## Calculated change in volume per atom, distance to the site's neighbours and maximum atomic spin moment of point defects in crystals that contain oxygen

For 11 point defects in crystals that contain oxygen, I calculated the change in volume per atom, distance to the site's neighbours and maximum atomic spin moment with PBEsol as implemented in the unnamed plane-wave code. The results are collected in the following table.

| crystal | crystal structure | defect | change in volume (%) | mean distance to neighbours (Å) | max. spin moment of an atom (μB) |
|---|---|---|---|---|---|
| HfO2 | P2_1/c | Rh-doped, cell of 24 atoms | −0.5 | 2.144 | 0.45 |
| SrCaO4 | C2 | La-doped, cell of 54 atoms | 1.5 | 2.460 | 0.46 |
| Ba3SrRu4O12 | Pm | Na-doped, cell of 40 atoms | −1.5 | 2.791 | 0.84 |
| LaNbO4 | I4_1/a | 10% Ce | −0.3 | 2.456 | 0.89 |
| SiO2 | C2/c | Yb-doped, cell of 36 atoms | 8.5 | 2.035 | 0.98 |
| TiO2 | I4_1/amd | Ru-doped, cell of 30 atoms | 0.5 | 1.959 | 1.05 |
| LaAlO3 | R-3c | Er-doped, cell of 40 atoms | −0.8 | 2.635 | 2.81 |
| Al2O3 | C2/m | Er-doped, cell of 60 atoms | 2.2 | 2.038 | 2.86 |
| WO3 | P4/ncc | 25% Er | 7.9 | 2.102 | 3.12 |
| LiNbO3 | R3c | Er-doped, cell of 40 atoms | 1.6 | 2.120 | 3.14 |
| SrTiO3 | cubic perovskite | Gd-doped, cell of 40 atoms | 4.2 | 2.096 | 6.33 |

- I obtain the largest change in volume per atom for Yb-doped SiO2, with 8.5 %, and the smallest for Na-doped Ba3SrRu4O12, with −1.5 %.
- There is a general tendency for the distance to the site's neighbours to be smaller when the change in volume per atom is larger.
- For WO3 with 25% Er and Ru-doped TiO2, the trend is reversed: WO3 with 25% Er has the larger change in volume per atom of the two (7.9 % and 0.5 %), but the distance to the site's neighbours of WO3 with 25% Er (2.102 Å) is larger than that of Ru-doped TiO2 (1.959 Å).